### Mean nearest-neighbour distance and formation energy for a set of crystals of space group P4/nmm

This table covers 12 crystals of space group P4/nmm. The mean nearest-neighbour distance and formation energy shown for each were calculated with LDA, with SIESTA 5.4.2 as the code.

```
crystal  mean nearest-neighbour distance (Å)  formation energy (eV/atom)
TaPd                                  2.6633                     -0.3851
KLiSe                                 2.8049                     -1.3588
TaMo                                  2.7306                     -0.1444
InBi                                  3.1031                     -0.0051
RbLiSe                                2.8557                     -1.3467
MoO3                                  1.8076                     -2.2852
CsLiSe                                2.9114                     -1.3856
Sn2PbO3                               2.2525                     -1.4539
Pb2SeS                                2.9486                     -0.6407
GeSnO2                                2.1505                     -1.4290
ZrAg                                  2.8528                     -0.1706
SnPbF4                                2.2732                     -2.5717
```

There is a tendency for a higher formation energy to come with a larger mean nearest-neighbour distance, with some exceptions. The trend does not hold for TaPd and CsLiSe. The formation energy is -0.3851 eV/atom for TaPd and -1.3856 eV/atom for CsLiSe, while the mean nearest-neighbour distance is 2.6633 Å for TaPd, which is smaller than the 2.9114 Å of CsLiSe.

A further exception shows up for TaMo and RbLiSe. With -0.1444 eV/atom against -1.3467 eV/atom, TaMo has the higher formation energy of the two, while its mean nearest-neighbour distance (2.7306 Å) is smaller than that of RbLiSe (2.8557 Å). Looking at the mean nearest-neighbour distance, InBi comes out on top with 3.1031 Å, and MoO3 comes last with 1.8076 Å.